## Calculated mean nearest-neighbour distance and surface energy for films with (001) faces

The table lists the mean nearest-neighbour distance and surface energy of 16 films with (001) faces. We calculate all values with CHGNet 0.3.0 in the chgnet package.

```
crystal       crystal structure    film  mean nearest-neighbour distance (Å)  surface energy (J/m²)
In(001)                  I4/mmm   4.6 Å                                 3.15                   0.11
Au(001)                     fcc   8.3 Å                                 2.86                   0.42
HfTe2(001)                Fd-3m   8.4 Å                                 2.83                   0.12
ZrPt(001)                  Cmcm  12.8 Å                                 2.75                   1.05
NiSi(001)                 P2_13   9.0 Å                                 2.29                   0.62
ScN(001)              rock salt   6.8 Å                                 2.20                   0.74
Hf2TiN3(001)               Immm  14.0 Å                                 2.17                   1.24
SrSnO3(001)                Pnma  11.6 Å                                 2.14                   0.89
HfSO(001)                 P2_13   5.6 Å                                 2.13                   0.83
TiN(001)              rock salt  10.6 Å                                 2.07                   0.79
MoB(001)                   Cmcm   6.1 Å                                 2.04                   2.15
MnF2(001)                rutile   6.6 Å                                 2.03                   0.47
NaVO3(001)                 C2/c  11.2 Å                                 1.84                   0.35
VO2(001)                 rutile   5.7 Å                                 1.83                   0.65
HfSiO4(001)              I4_1/a   7.9 Å                                 1.74                   0.68
SiO2(001)                rutile   5.4 Å                                 1.69                   0.32
```

For this set of crystals, knowing the mean nearest-neighbour distance tells us little about the surface energy.